The table lists maximum shift of a host atom, defect formation energy and outward shift of the neighbours for 17 point defects in crystals that contain arsenic. All values were calculated with PBEsol in GPAW 26.7.0.

```
crystal   crystal structure                                               defect  max. shift of a host atom (Å)  defect formation energy (eV)  mean outward shift of neighbours (Å)
Ga5BAs6                Pmm2           As vacancy (site 1 of 4), cell of 23 atoms                            0.7                         3.288                                   0.4
Al2SbAs                  Cm    Sb-on-Al antisite (site 4 of 6), cell of 24 atoms                            0.8                         1.722                                   0.2
BiAs                    R3m                  Bi-on-As antisite, cell of 32 atoms                            0.2                         0.467                                   0.2
Sr2AsH               P4/mmm                         Sr vacancy, cell of 31 atoms                            0.3                         2.723                                   0.2
AlAs            zinc blende                  As-on-Al antisite, cell of 32 atoms                            0.1                         1.361                                   0.1
GaInAs2               P-4m2                  In-on-Ga antisite, cell of 32 atoms                            0.1                         0.182                                   0.1
AlGa2As3               P3m1                  As-on-Al antisite, cell of 24 atoms                            0.1                         2.139                                   0.1
AlGaSbAs               P3m1                  Ga-on-Al antisite, cell of 36 atoms                            0.0                         0.206                                   0.0
AlGa5As6                 Cm    Al-on-Ga antisite (site 3 of 5), cell of 24 atoms                            0.0                        −0.237                                   0.0
Al2GaAs3              I-4m2                  Al-on-Ga antisite, cell of 30 atoms                            0.0                        −0.254                                   0.0
GaAlAs2                P2/m                         Al vacancy, cell of 31 atoms                            0.7                         2.239                                   0.0
BaCu4As2               R-3m          Cu vacancy (13-fold site), cell of 27 atoms                            0.1                         0.244                                   0.0
Al5As4P                 R3m     P-on-As antisite (site 3 of 4), cell of 40 atoms                            0.1                        −0.268                                  −0.1
NaMnAs               P4/nmm                         As vacancy, cell of 23 atoms                            0.1                         3.385                                  −0.1
Al4As3P                Amm2  Al vacancy (next to 3 As and 1 P), cell of 31 atoms                            0.3                         4.222                                  −0.2
In2AsP                   Pm           As vacancy (site 3 of 3), cell of 23 atoms                            0.3                         2.322                                  −0.2
AlGa7As8                 Pm           As vacancy (site 5 of 6), cell of 31 atoms                            0.7                         3.110                                  −0.2
```

The Al vacancy in Al4As3P has the highest defect formation energy in the table, 4.222 eV. The lowest defect formation energy belongs to the P-on-As antisite in Al5As4P, with −0.268 eV. Sorted by maximum shift of a host atom, the crystals show a mostly rising defect formation energy. A crystal with a larger maximum shift of a host atom usually has a higher defect formation energy. The Sb-on-Al antisite in Al2SbAs does not follow this. Its maximum shift of a host atom is larger than that of the As vacancy in NaMnAs, 0.8 Å against 0.1 Å. Yet its defect formation energy is lower: 1.722 eV against 3.385 eV.

We consider neutral defects only. The reference for exchanged atoms is the pure elements.